**Results for crystals that contain sulfur: band gap and density**

The following table contains 8 crystals that contain sulfur. For each, the band gap and density were computed with r2SCAN in the unnamed plane-wave code.

```json
[
  {"crystal": "PtS", "structure": "P4_2/mmc", "band gap (eV)": 0.8, "density (g/cm³)": 10.102},
  {"crystal": "Hg4SeS3", "structure": "Pmm2", "band gap (eV)": 0.0, "density (g/cm³)": 7.548},
  {"crystal": "KTl2Bi3S6", "structure": "C2/m", "band gap (eV)": 1.1, "density (g/cm³)": 6.423},
  {"crystal": "Cd5PbS6", "structure": "C2/m", "band gap (eV)": 0.8, "density (g/cm³)": 6.258},
  {"crystal": "Zr2S", "structure": "CdI2 type", "band gap (eV)": 0.0, "density (g/cm³)": 5.841},
  {"crystal": "PbSbS2Br", "structure": "C2/m", "band gap (eV)": 1.4, "density (g/cm³)": 5.407},
  {"crystal": "AlCuSeS", "structure": "I2_12_12_1", "band gap (eV)": 1.8, "density (g/cm³)": 4.202},
  {"crystal": "NaCrS2", "structure": "R-3m", "band gap (eV)": 1.8, "density (g/cm³)": 3.233}
]
```

There is a general tendency for the density to be lower in crystals with a larger band gap. The tendency does not hold for PtS and Zr2S: with 0.8 eV the band gap of PtS is larger than the 0.0 eV of Zr2S, while the density of PtS, 10.102 g/cm³, is higher than that of Zr2S, 5.841 g/cm³. Of the crystals in the table, PtS has the highest density at 10.102 g/cm³, and NaCrS2 the lowest at 3.233 g/cm³.